Listed below are the volume per atom and density of 8 crystals of space group Amm2 that contain oxygen, as calculated with MACE-MPA-0 in MACE 0.3.16.

| crystal | volume per atom (Å³) | density (g/cm³) |
|---|---|---|
| MgHfTiO5 | 12.6 | 5.427 |
| BaSrTi2O6 | 12.9 | 5.372 |
| Sr2TiSnO6 | 13.2 | 5.521 |
| ZrSiPb2O6 | 14.1 | 7.395 |
| Mg2ZnHgO4 | 14.3 | 5.498 |
| K2TaBiO6 | 14.5 | 6.461 |
| ScTaSn2O6 | 14.5 | 6.403 |
| Ce4Se3O4 | 19.4 | 6.719 |

Values of the density range from 5.372 g/cm³ for BaSrTi2O6 to 7.395 g/cm³ for ZrSiPb2O6. A broad positive relation between density and volume per atom is seen: the crystals with a higher density mostly show a larger volume per atom. The tendency does not hold for ZrSiPb2O6 and ScTaSn2O6. With a density of 7.395 g/cm³, ZrSiPb2O6 exceeds ScTaSn2O6 (6.403 g/cm³), but its volume per atom, 14.1 Å³, is smaller than that of ScTaSn2O6, 14.5 Å³. Density is obtained as the ratio of the mean atomic mass to the volume per atom. For masses in u and volumes in Å³, a factor of 1.6605 converts the result to g/cm³.